Minimum direct gap, ionisation energy and electron affinity of films that contain oxygen

Below are the minimum direct gap, ionisation energy and electron affinity of 7 films that contain oxygen. They come from BEEF-vdW calculations in VASP. We used structures relaxed with HSE06.

| crystal | crystal structure | film | minimum direct gap (eV) | ionisation energy (eV) | electron affinity (eV) |
|---|---|---|---|---|---|
| RbReO4(001) | I4_1/a | 6.5 Å | 4.518 | 7.783 | 3.3 |
| La2MgHfO6(11-20) | R-3 | 11.4 Å | 3.666 | 6.106 | 2.5 |
| AlCuO2(10-10) | P6_3/mmc | 4.9 Å | 2.318 | 5.036 | 3.6 |
| Ba3MoO6(010) | C2/m | 6.0 Å | 2.024 | 4.576 | 2.6 |
| SnO2(110) | Pbcn | 7.3 Å | 1.609 | 7.577 | 6.0 |
| LaBiTeO2(100) | I4mm | 8.1 Å | 1.390 | 4.134 | 2.7 |
| LaZnPO(100) | P4/nmm | 6.0 Å | 0.991 | 4.034 | 3.2 |

The minimum direct gap largely follows the ionisation energy. Crystals with a higher ionisation energy mostly show a larger minimum direct gap. Compare SnO2(110) with AlCuO2(10-10). The ionisation energy of SnO2(110) is higher, at 7.577 eV against 5.036 eV. But its minimum direct gap is smaller, at 1.609 eV against 2.318 eV. RbReO4(001) has the largest minimum direct gap, 4.518 eV. LaZnPO(100) has the smallest minimum direct gap, 0.991 eV.